Films with (010) faces: ionisation energy, minimum direct gap and electron affinity

Below are 6 films with (010) faces. The columns give their ionisation energy, minimum direct gap and electron affinity. These values come from WC calculations in Quantum ESPRESSO 7.5. The crystal structures were relaxed beforehand with r2SCAN.

| crystal | crystal structure | film | ionisation energy (eV) | minimum direct gap (eV) | electron affinity (eV) |
|---|---|---|---|---|---|
| Mg2TaN3(010) | C2/m | 13.9 Å | 4.62 | 0.3 | 4.317 |
| OsP2(010) | Pnnm | 14.7 Å | 5.42 | 0.6 | 4.911 |
| Ga2InAs3(010) | Imm2 | 12.5 Å | 4.87 | 0.7 | 4.156 |
| Cd2HgTe2S(010) | Imm2 | 8.9 Å | 5.20 | 0.9 | 4.325 |
| Ta2O5(010) | Cmmm | 6.5 Å | 5.64 | 3.0 | 3.719 |
| ZnWO4(010) | P2/c | 11.4 Å | 7.22 | 3.2 | 4.192 |

The largest minimum direct gap belongs to ZnWO4(010), with 3.2 eV. The smallest belongs to Mg2TaN3(010), with 0.3 eV. The ionisation energy mostly grows with the minimum direct gap. A few crystals may break this pattern. Ga2InAs3(010) and OsP2(010) go against this tendency. Ga2InAs3(010) has the larger minimum direct gap, 0.7 eV against 0.6 eV. Yet its ionisation energy is lower, 4.87 eV against 5.42 eV.